Band gap, effective electron mass and effective hole mass computed for a set of crystals of 5 elements

Calculations with PBEsol in GPAW gave the band gap, effective electron mass and effective hole mass of the 14 crystals of 5 elements listed here. The mean atomic mass required no calculation. It was determined from the formula of each crystal.

| crystal | structure | band gap (eV) | electron mass (mₑ) | mean atomic mass (u) | hole mass (mₑ) |
|---|---|---|---|---|---|
| CsRbSnIBr5 | Imm2 | 0.77 | 0.286 | 95.95 | 0.9 |
| MgCd4HgSe3S3 | Cm | 0.70 | 0.086 | 83.97 | 0.2 |
| Cs4NaTa2AgS8 | F222 | 2.41 | 1.983 | 80.05 | 1.7 |
| ZnHgSnSeS3 | P1 | 1.02 | 0.150 | 79.98 | 0.3 |
| Al3GaIn2Sb2As4 | C2 | 0.32 | 0.040 | 76.96 | 0.1 |
| ScAlGa4In2Se12 | P1 | 0.62 | 0.180 | 76.41 | 0.8 |
| Hf4SiGeSn2O16 | P-4m2 | 3.21 | 0.479 | 54.50 | 1.5 |
| LuScTaNbO8 | P2 | 3.68 | 2.642 | 51.81 | 2.1 |
| ScAlSnPbO6 | R3 | 2.24 | 1.105 | 49.38 | 1.8 |
| LaScTaNbO8 | Cm | 3.08 | 1.702 | 48.81 | 3.9 |
| Na4Zn4SiSe2C | I4mm | 0.87 | 1.029 | 45.96 | 1.4 |
| ZnBeGaCuS4 | I-4 | 1.86 | 0.217 | 41.99 | 0.5 |
| HfSi2Ge3Sn2O16 | Pmm2 | 1.78 | 0.279 | 39.41 | 1.5 |
| Mg2Cd2SiGeO8 | Imm2 | 1.72 | 0.277 | 35.87 | 1.0 |

The calculated band gap was largest for LuScTaNbO8 (3.68 eV) and smallest for Al3GaIn2Sb2As4 (0.32 eV). As a tendency, the band gap was larger for crystals with a larger effective hole mass. Na4Zn4SiSe2C and ZnBeGaCuS4 did not follow this tendency. Na4Zn4SiSe2C had the larger effective hole mass of the two (1.4 mₑ against 0.5 mₑ), but its band gap of 0.87 eV was smaller than the 1.86 eV of ZnBeGaCuS4.